This table holds formation energy and band gap for 10 crystals of space group Imm2. The values come from PBEsol calculations in Quantum ESPRESSO 7.5. Mean atomic masses are taken from the formula and were not calculated.

```
crystal     formation energy (eV/atom)  mean atomic mass (u)  band gap (eV)
NiCuRh                            0.09                    75           0.00
GaInBAs3                          0.05                    70           0.00
CoCu3Pt3                          0.05                   119           0.00
In7As2P3N2                       -0.03                    77           0.00
Cu2GeSe3                         -0.22                    73           0.00
ZnCd2Te3                         -0.37                   112           0.76
Al4InAs2P3                       -0.44                    47           1.19
Al3Ga2P4N                        -0.50                    36           0.65
Zr3Sn3N8                         -0.73                    53           1.01
Sr2Ca2As2O                       -1.69                    60           1.00
```

Crystals with a higher formation energy mostly have a smaller band gap. Compare Al4InAs2P3 and Sr2Ca2As2O: the formation energy is -0.44 eV/atom against -1.69 eV/atom, the band gap 1.19 eV against 1.00 eV, so Al4InAs2P3 combines a higher formation energy with a band gap that is larger. Mean band gap: 0.00 eV for the 3 crystals that contain copper, 0.66 eV for the rest.